Calculated density of states near the Fermi level and Fermi velocity for a set of crystals of space group P3m1 that contain silver

Calculations with LDA in GPAW 26.7.0 provided the density of states near the Fermi level and Fermi velocity of the 10 crystals of space group P3m1 that contain silver collected in the following table. The crystal structures used in these calculations had previously been relaxed with PBEsol. Unlike the other quantities, the mean atomic mass is determined by the formula alone and was not calculated.

```
crystal  mean atomic mass (u)  DOS within 0.2 eV of the Fermi level (states/eV per atom)  mean Fermi velocity (×10⁵ m/s)
AgInTe2                   119                                                       0.18                            2.86
AlAgTe2                    98                                                       0.19                            2.92
Al2CuAg                    56                                                       0.27                            8.72
Cu2AgAu                   108                                                       0.28                           11.71
AlAg                       67                                                       0.28                            8.02
CuAg                       86                                                       0.29                           11.27
Ag2AuSn                   133                                                       0.30                           11.10
In2CuAg                   100                                                       0.36                            9.02
InNiAg2                    97                                                       0.52                            5.58
NiAg                       83                                                       1.18                            2.39
```

The values given here reveal no systematic dependence of the density of states near the Fermi level on the mean atomic mass. The values of the density of states near the Fermi level span the interval between 0.18 states/eV per atom, found for AgInTe2, and 1.18 states/eV per atom, found for NiAg.